The work function and density of states near the Fermi level given here for 8 films with (11-20) faces are calculated values (PBE, SIESTA). Prior to these calculations, the crystal structures were relaxed with LDA.

```
crystal,crystal structure,film,work function (eV),DOS within 0.2 eV of the Fermi level (states/eV per atom)
Al3CoAu(11-20),P3m1,4.1 Å,4.360,0.64
WN(11-20),WC type,8.5 Å,4.133,0.49
HfNbN2(11-20),P-3m1,7.5 Å,3.503,0.68
ZrHfN2(11-20),P-6m2,4.7 Å,3.072,0.64
Al5Ni2Cu2Pt(11-20),P3m1,7.9 Å,4.382,0.39
Al3NiPd(11-20),P3m1,8.1 Å,4.423,0.38
TiTa3C3(11-20),R3m,7.7 Å,3.451,0.58
CdNiO2(11-20),P3m1,4.9 Å,4.122,0.40
```

In general, the work function is smaller where the density of states near the Fermi level is higher. Compared with CdNiO2(11-20), Al3CoAu(11-20) has a higher density of states near the Fermi level (0.64 states/eV per atom against 0.40 states/eV per atom) and nevertheless a larger work function (4.360 eV against 4.122 eV). For the 3 crystals that contain nickel, the mean density of states near the Fermi level is 0.39 states/eV per atom. For the remaining crystals it is 0.61 states/eV per atom. Of the crystals in the table, HfNbN2(11-20) has the highest density of states near the Fermi level (0.68 states/eV per atom) and Al3NiPd(11-20) the lowest density of states near the Fermi level (0.38 states/eV per atom).